Calculations with SevenNet-0, performed in SevenNet, provide the density, maximum zone-centre phonon frequency without LO shift and mean nearest-neighbour distance of the 11 crystals of space group P6/mmm shown below. The chemical formula fixes the mean atomic mass, so this quantity requires no calculation. Calculations of this kind do not show whether all of these crystals can be made, and some of them exist only on paper.

| crystal | mean atomic mass (u) | density (g/cm³) | max. phonon at Γ, no LO shift (cm⁻¹) | mean nearest-neighbour distance (Å) |
|---|---|---|---|---|
| WO3 | 58 | 6.1 | 892.4 | 1.93 |
| SrScCu10 | 64 | 7.1 | 296.1 | 2.56 |
| SrTiRu6Si4 | 71 | 7.4 | 486.6 | 2.53 |
| SrZrRu6Si4 | 75 | 7.7 | 461.2 | 2.54 |
| SrHfRu6Si4 | 82 | 8.4 | 471.2 | 2.54 |
| CaPd5 | 95 | 8.5 | 251.7 | 2.76 |
| Zn4CuRu | 71 | 8.6 | 219.9 | 2.52 |
| NbFe6Sn6 | 88 | 8.7 | 262.7 | 2.71 |
| ScRe6Sn6 | 144 | 12.5 | 227.0 | 2.81 |
| CaPt6B2 | 137 | 13.5 | 564.6 | 2.26 |
| SrPt6B2 | 142 | 13.7 | 541.2 | 2.27 |

There is a general tendency for the maximum zone-centre phonon frequency without LO shift to be lower when the mean nearest-neighbour distance is larger. Compared with Zn4CuRu, SrScCu10 has a larger mean nearest-neighbour distance (2.56 Å versus 2.52 Å) but a higher maximum zone-centre phonon frequency without LO shift (296.1 cm⁻¹ versus 219.9 cm⁻¹), contrary to the general pattern.